Overview of band gaps in crystals of space group Cm

This table collects calculated band gaps for 12 crystals of space group Cm, obtained with PBE+D3 in SIESTA 5.4.2. A prior relaxation with PBE+D3(BJ) provided the crystal structures for these calculations. Unlike the other columns, the mean atomic mass comes directly from the formula, not from the calculations. With PBE+D3, calculated band gaps usually come out smaller than measured values.

```
crystal      band gap (eV)  mean atomic mass (u)
GaIn3S4                0.9                    68
GaIn3Se4               0.4                    91
GaIn3Te4               0.2                   116
MgSn3O4                1.1                    56
Bi5SbTe5Se4            0.2                   141
Bi5SbTe8Se             0.2                   151
GaInSe2                0.5                    86
Ga6SeS5                1.4                    55
Ga5In3Se8              0.6                    83
AlInS3                 1.1                    48
Ge2AsP                 0.3                    63
SiGeP2                 0.4                    41
```

Replacing one element by the next in its group lowers the band gap at each step: GaIn3S4 0.9 eV, GaIn3Se4 0.4 eV, GaIn3Te4 0.2 eV. The band gap generally runs against the mean atomic mass: a higher mean atomic mass mostly comes with a smaller band gap.

GaIn3S4 has a higher mean atomic mass than SiGeP2 (68 u against 41 u), yet its band gap is larger: 0.9 eV against 0.4 eV. Averaged over the 3 crystals that contain sulfur, the band gap is 1.1 eV, compared with 0.4 eV for the rest.